In the following table, 6 films that contain nickel are compared by their density of states near the Fermi level, mean nearest-neighbour distance and work function, as calculated with PBEsol in the unnamed code.

```
crystal        crystal structure                     film  DOS within 0.2 eV of the Fermi level (states/eV per atom)  mean nearest-neighbour distance (Å)  work function (eV)
NiPdSiGe(001)               P2_1                   16.7 Å                                                        0.4                                 2.35               4.604
NiSi(001)                      –  14 Å, Ni at the surface                                                        0.4                                 2.26               4.481
FeNiB2(010)                    –   9 Å, Fe at the surface                                                        0.5                                 1.92               5.301
Al4Ni3(001)                 C2/m                    6.2 Å                                                        0.6                                 2.39               4.725
FeNi(101)                 P4/mmm                   10.1 Å                                                        0.9                                 2.45               5.088
ThNi(100)                      –  14 Å, Th at the surface                                                        1.0                                 2.70               2.798
```

Across the table, the mean nearest-neighbour distance is usually larger where the density of states near the Fermi level is higher. The tendency does not hold for FeNiB2(010) and NiPdSiGe(001): FeNiB2(010) has the higher density of states near the Fermi level of the two, 0.5 states/eV per atom against 0.4 states/eV per atom, but its mean nearest-neighbour distance, 1.92 Å, is smaller than that of NiPdSiGe(001), 2.35 Å. Of the crystals listed, ThNi(100) has the largest mean nearest-neighbour distance, at 2.70 Å, and FeNiB2(010) has the smallest, at 1.92 Å.